# Crystals that contain gallium and their band gap, effective hole mass, Debye temperature and Poisson's ratio

We consider 11 crystals that contain gallium. Their band gap, effective hole mass, Debye temperature and Poisson's ratio were calculated with GPAW at the r2SCAN level and are listed below.

```
crystal      structure  band gap (eV)  hole mass (mₑ)  elastic Debye temperature (K)  Poisson's ratio
Ga2CdGeAs4       I-42m          0.450           0.084                            307            0.261
Ga5InAs6          P3m1          0.474           0.132                            326            0.248
GaAgTe2          I-42d          0.755           0.168                            188            0.327
Ga4SiGeSe2         I-4          1.159           0.170                            321            0.260
Ga4Ge2SeS          I-4          0.990           0.213                            321            0.259
Ga2AgAsSeS      C222_1          0.529           0.219                            263            0.323
GaAgSe2          I-42d          0.811           0.246                            190            0.380
LiGa3As2Se2      P-4m2          1.217           0.288                            289            0.269
NaGa2AgSe4         I-4          1.508           0.449                            184            0.375
NaGaSe2          I-42d          2.393           0.533                            169            0.373
CsGaS2            C2/c          3.764           2.165                            155            0.304
```

In general, a higher Poisson's ratio goes together with a lower Debye temperature. Compare GaAgSe2 with CsGaS2. The Poisson's ratio is higher for GaAgSe2 (0.380, against 0.304), while the Debye temperature of GaAgSe2 is higher (190 K, against 155 K). Separating the 4 crystals that contain silver from the others gives mean Poisson's ratios of 0.351 and 0.282, respectively.